### Defect formation energy and gap between filled and empty levels across point defects in crystals that contain gallium

This screening covered 11 point defects in crystals that contain gallium. Their defect formation energy and gap between filled and empty levels were computed with PBE in CP2K and are collected in the table.

\begin{tabular}{lrrrr}
\hline
crystal & crystal structure & defect & defect formation energy (eV) & gap between filled and empty levels (eV) \\
\hline
GaInAs2 & P3m1 & Ga vacancy, cell of 35 atoms & 2.9 & 0.00 \\
Al3GaSb4 & Cm & Sb-on-Al antisite (site 3 of 3), cell of 32 atoms & 1.7 & 0.00 \\
Al5GaP6 & C222 & P vacancy (next to 3 Al and 1 Ga), cell of 23 atoms & 3.9 & 0.00 \\
GaInN2 & P3m1 & In vacancy (site 2 of 3), cell of 35 atoms & 5.7 & 0.00 \\
Ga2AsP & R3m & P-on-Ga antisite (next to 1 Ga and 3 P), cell of 28 atoms & 1.9 & 0.19 \\
Al3Ga2As2P3 & Cm & P-on-Ga antisite (next to 3 As and 1 P), cell of 30 atoms & 2.5 & 0.35 \\
AlGa2As3 & Cm & O interstitial, −1.6\% biaxial strain in the (10-10) plane, cell of 25 atoms & -1.3 & 0.62 \\
Al5Ga2As5P2 & R3m & P-on-As antisite (site 4 of 5), cell of 42 atoms & -0.3 & 1.16 \\
AlGa3P4 & Pmm2 & Al-on-Ga antisite (site 2 of 2), cell of 32 atoms & -0.4 & 1.63 \\
ScAlGa2N4 & P-42m & Al-on-Ga antisite, cell of 32 atoms & -1.8 & 2.46 \\
AlGa3O6 & R3 & Al-on-Ga antisite (site 3 of 3), cell of 40 atoms & -2.9 & 3.02 \\
\hline
\end{tabular}

For the other crystals the mean gap between filled and empty levels is 0.06 eV, whereas the 8 crystals that contain aluminium average 1.16 eV. Sorting the table by defect formation energy shows the gap between filled and empty levels mostly decreasing as the defect formation energy increases. The rule does not hold for every pair. Although the P-on-Ga antisite in Al3Ga2As2P3 has the higher defect formation energy (2.5 eV, compared with 1.7 eV for the Sb-on-Al antisite in Al3GaSb4), its gap between filled and empty levels of 0.35 eV is larger than the 0.00 eV of the Sb-on-Al antisite in Al3GaSb4. We treat the defects as neutral, with energies for atoms exchanged with the pure elements.